**Minimum direct gap, mean nearest-neighbour distance and effective electron mass calculated for crystals of space group C2**

The table below lists the minimum direct gap, mean nearest-neighbour distance and effective electron mass of 16 crystals of space group C2, all calculated with PBEsol in VASP 6.6.1.

| crystal | minimum direct gap (eV) | mean nearest-neighbour distance (Å) | electron mass (mₑ) |
|---|---|---|---|
| Ga3In2N5 | 0.6 | 1.99 | 0.076 |
| Ga2Cu2SeS3 | 0.7 | 2.29 | 0.104 |
| Na2BiSbO4 | 1.0 | 2.13 | 0.379 |
| Sc2Cu2SeS3 | 1.3 | 2.34 | 0.949 |
| Zn2Al3InSe8 | 1.7 | 2.43 | 0.155 |
| Si2GePbO8 | 2.0 | 1.68 | 0.799 |
| Si2Ge3SnN8 | 2.1 | 1.78 | 0.276 |
| Si3Ge2SnN8 | 2.5 | 1.77 | 0.309 |
| GeSnO4 | 2.5 | 1.82 | 0.509 |
| V2ZnO6 | 2.5 | 1.74 | 3.354 |
| TaNbAl2O8 | 2.9 | 1.85 | 3.064 |
| LiScAs2O7 | 3.6 | 1.76 | 0.574 |
| Pb3P2O8 | 3.7 | 1.75 | 0.726 |
| HfSi2GeO8 | 4.5 | 1.66 | 0.620 |
| ZrSi2GeO8 | 4.6 | 1.67 | 0.665 |
| Si3CO8 | 5.8 | 1.52 | 0.524 |

With 2.43 Å, Zn2Al3InSe8 shows the largest mean nearest-neighbour distance in the table, while the smallest mean nearest-neighbour distance, 1.52 Å, belongs to Si3CO8. There is a general tendency for the minimum direct gap to be smaller where the mean nearest-neighbour distance is larger. An exception is TaNbAl2O8: its mean nearest-neighbour distance (1.85 Å) is larger than that of Si2GePbO8 (1.68 Å), yet its minimum direct gap, 2.9 eV, is larger than that of Si2GePbO8 (2.0 eV). The crystals Si2GePbO8 and HfSi2GeO8 have almost the same mean nearest-neighbour distance, 1.68 Å and 1.66 Å, but clearly different values of minimum direct gap, 2.0 eV and 4.5 eV.

Some of these crystals exist only on paper, and calculations of this kind cannot show whether all of them can be made.